Below, the table shows the density, band gap, volume per atom and density of states near the Fermi level of 8 crystals that contain tellurium, as we calculate them with r2SCAN in VASP.

\begin{tabular}{lrrrr}
\hline
crystal & density (g/cm³) & band gap (eV) & volume per atom (Å³) & DOS within 0.2 eV of the Fermi level (states/eV per atom) \\
\hline
ZrTe (WC type) & 7.485 & 0.0 & 24.3 & 0.14 \\
CdSnTe2 (P4/mmm) & 6.731 & 0.0 & 30.0 & 0.19 \\
Zn3SnTe4 (P4/mmm) & 6.673 & 0.0 & 25.7 & 0.26 \\
LaGa3Te4 (I422) & 6.299 & 0.0 & 28.3 & 0.36 \\
GaIn2Te3 (Immm) & 6.569 & 0.0 & 28.7 & 0.39 \\
ZrSnTe4 (Cmmm) & 5.755 & 0.0 & 34.6 & 0.44 \\
SnTeS (R3m) & 5.518 & 0.0 & 27.9 & 0.64 \\
Ti5Te4 (I4/m) & 6.379 & 0.0 & 21.7 & 0.72 \\
\hline
\end{tabular}

The highest density we find is that of ZrTe, 7.485 g/cm³, and the lowest density is that of SnTeS, 5.518 g/cm³. As a rule, the table shows a lower density of states near the Fermi level for crystals whose density is higher. Compared with ZrSnTe4, Ti5Te4 goes against the trend. It has a higher density, 6.379 g/cm³ instead of 5.755 g/cm³, and still its density of states near the Fermi level of 0.72 states/eV per atom is higher than the 0.44 states/eV per atom of ZrSnTe4. For the density, we find a mean of 6.169 g/cm³ among the 4 crystals that contain tin and a mean of 6.683 g/cm³ among the others.